## Crystals of space group P3m1 that contain nitrogen: formation energy, lattice parameter a and density of states near the Fermi level

Below are the formation energy, lattice parameter a and density of states near the Fermi level of 8 crystals of space group P3m1 that contain nitrogen. All values were calculated with LDA using SIESTA 5.4.2.

| crystal | formation energy (eV/atom) | a (Å) | DOS within 0.2 eV of the Fermi level (states/eV per atom) |
|---|---|---|---|
| AlBSbN | −0.134 | 2.76 | 0.22 |
| TiMo3CN3 | −1.170 | 2.84 | 0.30 |
| Ta2WMoN4 | −1.345 | 2.85 | 0.29 |
| TaVN2 | −1.344 | 3.04 | 0.41 |
| TiNb2CN2 | −1.506 | 3.06 | 0.42 |
| HfMoN | −1.218 | 3.11 | 0.30 |
| HfNb2CN2 | −1.526 | 3.13 | 0.39 |
| Al3AsN2 | −1.048 | 3.27 | 0.19 |

Where the density of states near the Fermi level is higher, the formation energy is usually lower. TiMo3CN3 and Ta2WMoN4 go against this. The density of states near the Fermi level of TiMo3CN3 is higher (0.30 states/eV per atom versus 0.29 states/eV per atom), but its formation energy, −1.170 eV/atom, is higher than the −1.345 eV/atom of Ta2WMoN4. For the 3 crystals that contain carbon, the formation energy comes to −1.401 eV/atom on average, against −1.018 eV/atom for the remaining ones.